Calculated volume per atom and shear modulus of crystals of space group R3m

Here we compare 7 crystals of space group R3m. For each one the table gives the volume per atom and shear modulus. The values come from PBEsol calculations in VASP 6.6.1.

| crystal | volume per atom (Å³) | shear modulus (GPa) |
|---|---|---|
| Si3Sn | 23.322 | 44.64 |
| MgGaInSe4 | 25.283 | 15.92 |
| MgAlSbTe | 31.261 | 18.45 |
| In4AsP3 | 26.084 | 30.85 |
| Li3NbTeS3 | 28.497 | 5.78 |
| MgTiNi2Bi2 | 18.745 | 52.49 |
| ZnS | 19.239 | 34.25 |

The volume per atom ranges from 18.745 Å³ for MgTiNi2Bi2 to 31.261 Å³ for MgAlSbTe. Crystals with a higher shear modulus mostly have a smaller volume per atom. An exception is Si3Sn against ZnS: Si3Sn has the higher shear modulus of the two (44.64 GPa against 34.25 GPa), yet its volume per atom of 23.322 Å³ is larger than that of ZnS (19.239 Å³).